**Crystals of space group F-43m that contain oxygen: lattice parameter a, formation energy and density**

Using MACE-MPA-0 in MACE, lattice parameter a, formation energy and density were calculated for 13 crystals of space group F-43m that contain oxygen, and the table gives the results. Mean atomic masses are taken from the formula and are not results of the calculations.

<table>
<tr><th>crystal</th><th>a (Å)</th><th>formation energy (eV/atom)</th><th>mean atomic mass (u)</th><th>density (g/cm³)</th></tr>
<tr><td>SiPb6O8</td><td>10.81</td><td>-1.623</td><td>93.29</td><td>7.4</td></tr>
<tr><td>BaTiSnPbO6</td><td>8.14</td><td>-2.383</td><td>60.71</td><td>7.5</td></tr>
<tr><td>SiSn6O8</td><td>10.45</td><td>-1.735</td><td>57.89</td><td>5.1</td></tr>
<tr><td>KLaHfSnO6</td><td>8.20</td><td>-2.790</td><td>57.12</td><td>6.9</td></tr>
<tr><td>SrLaTaZnO6</td><td>8.08</td><td>-2.889</td><td>56.89</td><td>7.2</td></tr>
<tr><td>BaNaNbBiO6</td><td>8.52</td><td>-2.214</td><td>55.82</td><td>6.0</td></tr>
<tr><td>BaNaZrBiO6</td><td>8.45</td><td>-2.297</td><td>55.65</td><td>6.1</td></tr>
<tr><td>BaSrZrSnO6</td><td>8.37</td><td>-2.871</td><td>53.09</td><td>6.0</td></tr>
<tr><td>SrCaDySbO6</td><td>8.35</td><td>-2.743</td><td>50.80</td><td>5.8</td></tr>
<tr><td>KLaZrRuO6</td><td>8.13</td><td>-2.515</td><td>46.63</td><td>5.8</td></tr>
<tr><td>SrCaScReO6</td><td>8.05</td><td>-2.761</td><td>45.49</td><td>5.8</td></tr>
<tr><td>SrZrTiSnO6</td><td>8.13</td><td>-2.857</td><td>44.14</td><td>5.5</td></tr>
<tr><td>KCaNbSnO6</td><td>8.12</td><td>-2.415</td><td>38.68</td><td>4.8</td></tr>
</table>

- The formation energy and the lattice parameter a tend to rise together: a crystal whose formation energy is higher usually has a larger lattice parameter a.
- KCaNbSnO6 runs against this: its formation energy is higher than that of BaSrZrSnO6 (-2.415 eV/atom against -2.871 eV/atom), yet its lattice parameter a, 8.12 Å, is smaller than the 8.37 Å of BaSrZrSnO6.
- With 10.81 Å, SiPb6O8 has the largest lattice parameter a in the table, while SrCaScReO6 has the smallest, 8.05 Å.